## Volume per atom and band gap across crystals that contain caesium

This table holds calculated values of volume per atom and band gap for 17 crystals that contain caesium. The calculations used r2SCAN and were run in VASP 6.6.1. The mean atomic mass listed here is derived from the formula rather than calculated. It remains open from these calculations whether all of the crystals can be made, since some exist only on paper.

\begin{tabular}{lrrrr}
\hline
crystal & structure & volume per atom (Å³) & mean atomic mass (u) & band gap (eV) \\
\hline
Cs3SbBr6 & Fm-3m & 46.70 & 100.0 & 3.17 \\
Cs3ScBr6 & Fm-3m & 43.56 & 92.3 & 3.82 \\
Cs2HI & P4/mbm & 43.09 & 98.4 & 3.29 \\
CsGeI3 & Pnma & 42.15 & 117.2 & 2.44 \\
CsHgIBr2 & P4/mmm & 38.05 & 124.0 & 0.00 \\
CsCaBr3 & P6\_3/mmc & 37.99 & 82.5 & 4.81 \\
CsNa2CuTe2 & P4mm & 37.46 & 82.9 & 0.95 \\
CsKCl2 & R-3m & 36.58 & 60.7 & 5.54 \\
CsMnBi & P4/nmm & 36.55 & 132.3 & 0.88 \\
CsCl & CsCl type & 35.54 & 84.2 & 5.91 \\
CsSb2 & cubic Laves & 35.42 & 125.5 & 0.00 \\
CsGeCl3 & P2\_1/m & 34.43 & 62.4 & 4.21 \\
CsAgCl2 & Cmcm & 30.00 & 77.9 & 2.82 \\
Cs2LiLuCl6 & R-3m & 28.81 & 66.0 & 5.88 \\
CsSeN & Amm2 & 28.39 & 75.3 & 0.00 \\
CsMgCl3 & P6\_3/mmc & 28.35 & 52.7 & 6.11 \\
CsKF2 & P4/mmm & 23.71 & 52.5 & 5.72 \\
\hline
\end{tabular}

CsCaBr3 and CsNa2CuTe2 nearly match in mean atomic mass (82.5 u and 82.9 u). In band gap they are clearly apart, with 4.81 eV for CsCaBr3 and 0.95 eV for CsNa2CuTe2. Crystals with a higher mean atomic mass mostly have a smaller band gap. Cs3SbBr6 and CsSeN go against this tendency. Cs3SbBr6 has the higher mean atomic mass (100.0 u against 75.3 u), yet its band gap, 3.17 eV, is larger than that of CsSeN, 0.00 eV. Likewise, CsCl has a higher mean atomic mass than CsGeCl3 (84.2 u against 62.4 u), and still its band gap is larger: 5.91 eV for CsCl, 4.21 eV for CsGeCl3. Crystals that contain chlorine (6 in the table) reach a mean band gap of 5.08 eV, compared with 2.28 eV for the rest.